Here we look at 10 tantalum vacancies. For each one, the maximum atomic spin moment, maximum gap near the Fermi level and defect formation energy were calculated with r2SCAN, using VASP.

```
crystal    crystal structure                                      defect  max. spin moment of an atom (μB)  max. gap near the Fermi level (eV)  defect formation energy (eV)
TaCu3Se4               P-43m                Ta vacancy, cell of 31 atoms                             0.123                               1.203                          5.43
LuScTa2O8                 P2  Ta vacancy (site 1 of 2), cell of 23 atoms                             0.218                               2.924                         16.83
SrTa2O6               P4/mmm                Ta vacancy, cell of 35 atoms                             0.338                               1.482                         16.12
Ta2O5                   C2/c                Ta vacancy, cell of 27 atoms                             0.381                               1.629                         14.49
KTaO3       cubic perovskite                Ta vacancy, cell of 34 atoms                             0.573                               2.228                         19.60
Na3TaS4                P-43m                Ta vacancy, cell of 31 atoms                             0.752                               1.050                         10.13
YScTa2O8                  P2  Ta vacancy (site 1 of 2), cell of 23 atoms                             0.784                               2.444                         18.36
LiTaO3                   R3c                Ta vacancy, cell of 39 atoms                             0.934                               2.105                         19.07
ScZrTaO6              P4_2nm                Ta vacancy, cell of 35 atoms                             0.986                               2.401                         18.74
TaNbAl2O8               Pnc2                Ta vacancy, cell of 47 atoms                             1.041                               1.643                         18.17
```

The defect formation energy ranges from 5.43 eV for the Ta vacancy in TaCu3Se4 up to 19.60 eV for the Ta vacancy in KTaO3. In most cases, a crystal whose maximum gap near the Fermi level is larger also has a higher defect formation energy. Compared with the Ta vacancy in LiTaO3, the Ta vacancy in LuScTa2O8 has the larger maximum gap near the Fermi level (2.924 eV against 2.105 eV), yet its defect formation energy of 16.83 eV is lower than the 19.07 eV of the Ta vacancy in LiTaO3.